The volume per atom, density and minimum optical phonon frequency of crystals that contain nitrogen from calculation

Using SevenNet and SevenNet-0, we determined the volume per atom, density and minimum optical phonon frequency of 10 crystals that contain nitrogen. The table summarizes these results.

\begin{tabular}{lrrrr}
\hline
crystal & structure & volume per atom (Å³) & density (g/cm³) & min. optical phonon at Γ (cm⁻¹) \\
\hline
TaCo2N3 & C2/m & 8.8 & 10.720 & -134.51 \\
CrWMo2N4 & P-3m1 & 9.9 & 10.162 & -73.95 \\
HfTi2N3 & P-3m1 & 10.3 & 8.476 & 119.39 \\
TiTa2N3 & Amm2 & 10.7 & 11.720 & 91.78 \\
Nb5CN4 & I4/m & 11.2 & 7.929 & -73.57 \\
ZrHfTiN3 & Imm2 & 11.3 & 8.810 & 117.28 \\
TaVCN & P-6m2 & 11.6 & 9.228 & 149.46 \\
YSc2In2N5 & Imm2 & 12.8 & 6.199 & 101.53 \\
In4N3F3 & C2 & 14.5 & 6.403 & 95.86 \\
In2PN & P3m1 & 20.9 & 5.447 & 56.55 \\
\hline
\end{tabular}

The largest volume per atom in the table was found for In2PN, at 20.9 Å³, and the smallest for TaCo2N3, at 8.8 Å³. The density tended to fall as the volume per atom rose. The tendency did not hold for TiTa2N3 compared with CrWMo2N4: with a larger volume per atom (10.7 Å³ against 9.9 Å³), TiTa2N3 had a higher density, 11.720 g/cm³ against 10.162 g/cm³. The comparison of TiTa2N3 and CrWMo2N4 showed that the larger volume per atom of TiTa2N3 was outweighed by its heavier atoms. Its mean atomic mass was 75.30 u, against 60.47 u, and since density is mean atomic mass divided by volume per atom, TiTa2N3 was the denser of the two. For the 3 crystals that contain indium, the mean volume per atom came to 16.1 Å³. For the remaining crystals it came to 10.5 Å³.

Phonon frequencies were tabulated with imaginary values shown as negative. A negative value was read as evidence that the structure was unstable in this form.